For 8 crystals of space group R-3m, the band gaps were calculated with HSE06, using VASP 6.6.1, and are collected in the table that follows. Before these calculations, the structures were relaxed with a different method, r2SCAN+rVV10. The mean atomic mass requires no calculation of the kind described above, since it is fixed by the formula.

| crystal | mean atomic mass (u) | band gap (eV) |
|---|---|---|
| CoCl2 | 43.3 | 4.09 |
| BS | 21.4 | 2.97 |
| GaS | 50.9 | 2.43 |
| AlS | 29.5 | 2.15 |
| InS | 73.4 | 1.64 |
| AlSiTe | 60.9 | 1.50 |
| Sc2Te2Se | 84.8 | 0.84 |
| Pb4As2Te2S5 | 107.2 | 0.58 |

A higher mean atomic mass is generally accompanied by a smaller band gap in this table. One exception is CoCl2. Its mean atomic mass of 43.3 u exceeds the 21.4 u of BS, while its band gap, at 4.09 eV, is larger than that of BS, at 2.97 eV.